Here we have 6 crystals that contain cobalt. Their net spin moments per atom were computed with PW91, using VASP 6.6.1. For the structures, we relied on a prior relaxation with PBE. The mean atomic mass column is not a result of the calculations but follows from the formula.

```
crystal            mean atomic mass (u)  net moment per atom (μB)
MnFeCo6 (Fm-3m)                    58.0                     1.622
MnCo9PtRu (P3m1)                   73.5                     1.397
MnFeCo9Pt (P3m1)                   69.7                     1.677
MnCo9PdPt (P3m1)                   73.9                     1.540
InCo4Ni2Sb (R-3m)                  73.7                     0.614
Co3Ni2W2 (I4mm)                    94.6                     0.705
```

Of all entries, MnFeCo9Pt has the largest net spin moment per atom, at 1.677 μB, and InCo4Ni2Sb the smallest, at 0.614 μB. If you compare crystals two at a time, the one with the higher mean atomic mass mostly has the smaller net spin moment per atom. The tendency does not hold for MnFeCo9Pt and MnFeCo6. The mean atomic mass is 69.7 u for MnFeCo9Pt and 58.0 u for MnFeCo6, while the net spin moment per atom is 1.677 μB and 1.622 μB respectively, so the net spin moment per atom of MnFeCo9Pt is larger.